For 16 films with (001) faces, the minimum direct gap, ionisation energy and mean nearest-neighbour distance were computed at the r2SCAN level with the unnamed plane-wave code. The table gives the results.

\begin{tabular}{lrrrrr}
\hline
crystal & crystal structure & film & minimum direct gap (eV) & ionisation energy (eV) & mean nearest-neighbour distance (Å) \\
\hline
Sr2NF(001) & – & 13 Å, F at the surface & 1.174 & 2.49 & 2.560 \\
LaRhO3(001) & Pnma & 10.9 Å & 0.641 & 4.42 & 2.090 \\
PbS(001) & rock salt & 14.8 Å & 1.081 & 4.43 & 2.835 \\
PbSe(001) & rock salt & 9.2 Å & 1.083 & 4.63 & 2.986 \\
Th2CeO6(001) & Immm & 11.7 Å & 1.982 & 4.65 & 2.306 \\
HfO2(001) & rutile & 4.9 Å & 3.068 & 4.94 & 1.992 \\
InCl(001) & Cmcm & 15.8 Å & 1.937 & 5.07 & 2.805 \\
AlSiP3(001) & Pnma & 9.1 Å & 0.757 & 5.36 & 2.242 \\
ZrSeO(001) & P2\_13 & 5.8 Å & 2.205 & 5.45 & 2.156 \\
LaBiO4(001) & C2/c & 4.1 Å & 1.644 & 6.09 & 2.147 \\
CaC2(001) & I4/mmm & 15.8 Å & 1.901 & 6.36 & 1.686 \\
TiO2(001) & I4\_1/amd & 14.6 Å & 2.133 & 6.46 & 1.931 \\
Al2O3(001) & C2/m & 22.0 Å & 3.709 & 6.85 & 1.772 \\
Ga2O3(001) & C2/m & 16.9 Å & 1.773 & 7.06 & 1.847 \\
MoPbO4(001) & I4\_1/a & 6.0 Å & 3.608 & 7.39 & 1.886 \\
Zr3HfO8(001) & Immm & 6.9 Å & 4.287 & 7.70 & 1.997 \\
\hline
\end{tabular}

At the top of the mean nearest-neighbour distance range stands PbSe(001) with 2.986 Å. At the bottom stands CaC2(001) with 1.686 Å. The table shows a tendency for the mean nearest-neighbour distance to drop as the ionisation energy rises. An exception appears between InCl(001) (ionisation energy 5.07 eV, mean nearest-neighbour distance 2.805 Å) and LaRhO3(001) (ionisation energy 4.42 eV, mean nearest-neighbour distance 2.090 Å). The ionisation energy is higher for InCl(001), but its mean nearest-neighbour distance is larger. For LaRhO3(001) the ionisation energy is 4.42 eV and the mean nearest-neighbour distance 2.090 Å. For PbS(001) the values are 4.43 eV and 2.835 Å, close in the first and clearly different in the second.